For this exercise we take 14 crystals that contain phosphorus and tabulate their Poisson's ratio, Young's modulus and minimum optical phonon frequency. Every value was calculated with SevenNet-0, using SevenNet 0.13.0.

```
crystal     structure  Poisson's ratio  Young's modulus (GPa)  min. optical phonon at Γ (cm⁻¹)
Pb3BPO3      P6_3/mmc           0.3451                     55                            -35.0
Al2In4Sb5P       P3m1           0.3658                     34                             21.3
Ga5SbAs2P2        R3m           0.3132                     65                             35.4
In4SbP3          Amm2           0.3272                     46                             45.2
ZnAgPO4           I-4           0.3426                     48                             49.4
Al4As3P          P3m1           0.2956                     90                             63.0
AlMo4P2C        P-3m1           0.3895                    135                             64.1
AlIn2As2P       I-4m2           0.3077                     67                             68.1
TaWMoP3            R3           0.3637                    177                             69.5
Ca3BPO3      P6_3/mmc           0.2435                     89                             74.5
TaWMoP3          P3m1           0.3701                    172                             82.1
Ba2LaPO6        Fm-3m           0.3207                    152                            104.7
Al5As4P           I-4           0.2909                     95                            117.1
MoP           WC type           0.3645                    190                            262.1
```

Looking down the minimum optical phonon frequency column, the values run from -35.0 cm⁻¹ for Pb3BPO3 up to 262.1 cm⁻¹ for MoP. The minimum optical phonon frequency and the Young's modulus broadly rise together: the crystals with a higher minimum optical phonon frequency are, for the most part, those with a higher Young's modulus. This does not hold for every pair. Although the minimum optical phonon frequency of Al5As4P (117.1 cm⁻¹) is higher than that of TaWMoP3 (R3) (69.5 cm⁻¹), the Young's modulus of Al5As4P is lower: 95 GPa against 177 GPa. The 4 crystals that contain molybdenum have a mean minimum optical phonon frequency of 119.5 cm⁻¹, while the others average 54.4 cm⁻¹. Where a phonon frequency is listed as negative, it is in fact imaginary. Such a mode indicates that this form of the structure is unstable.